The ionisation energy, minimum direct gap and mean nearest-neighbour distance of films with (001) faces

For 14 films with (001) faces, we collect here the ionisation energy, minimum direct gap and mean nearest-neighbour distance as calculated with r2SCAN using VASP.

| crystal | crystal structure | film | ionisation energy (eV) | minimum direct gap (eV) | mean nearest-neighbour distance (Å) |
|---|---|---|---|---|---|
| MgO(001) | rock salt | 10.4 Å | 5.45 | 4.29 | 2.09 |
| SiO2(001) | C2/c | 13.7 Å | 7.03 | 2.65 | 1.59 |
| BaCeO3(001) | Pnma | 9.3 Å | 5.30 | 2.18 | 2.27 |
| ZnF2(001) | rutile | 4.7 Å | 7.99 | 4.59 | 1.88 |
| YbTe(001) | rock salt | 15.6 Å | 4.86 | 1.93 | 3.11 |
| CsAgCl2(001) | Cmcm | 5.5 Å | 5.66 | 3.42 | 2.78 |
| NaBF4(001) | Cmcm | 13.7 Å | 9.77 | 9.18 | 1.55 |
| Sc2AlN3(001) | C2/m | 5.9 Å | 3.44 | 2.00 | 1.95 |
| RuTe2(001) | Pa-3 | 6.4 Å | 4.95 | 0.57 | 2.57 |
| SnO2(001) | Fd-3m | 11.2 Å | 6.53 | 1.60 | 2.08 |
| BaSe(001) | rock salt | 10.0 Å | 4.43 | 2.40 | 3.28 |
| AgCl(001) | rock salt | 5.4 Å | 6.01 | 2.73 | 2.71 |
| CdO(001) | rock salt | 14.1 Å | 5.00 | 1.49 | 2.36 |
| MgF2(001) | Pa-3 | 7.4 Å | 8.57 | 6.49 | 1.93 |

Looking down the table, the crystals with a larger mean nearest-neighbour distance mostly show a lower ionisation energy. Not every crystal follows this pattern. Compare CsAgCl2(001) and Sc2AlN3(001), whose mean nearest-neighbour distance values are 2.78 Å and 1.95 Å, respectively. Although the mean nearest-neighbour distance of CsAgCl2(001) is larger, its ionisation energy (5.66 eV) is higher than that of Sc2AlN3(001) (3.44 eV). With a mean nearest-neighbour distance of 1.95 Å for Sc2AlN3(001) and 1.93 Å for MgF2(001), the two are almost alike in this respect, but their ionisation energy is quite different: 3.44 eV against 8.57 eV. Of all entries, BaSe(001) shows the largest mean nearest-neighbour distance, 3.28 Å, and NaBF4(001) the smallest, 1.55 Å.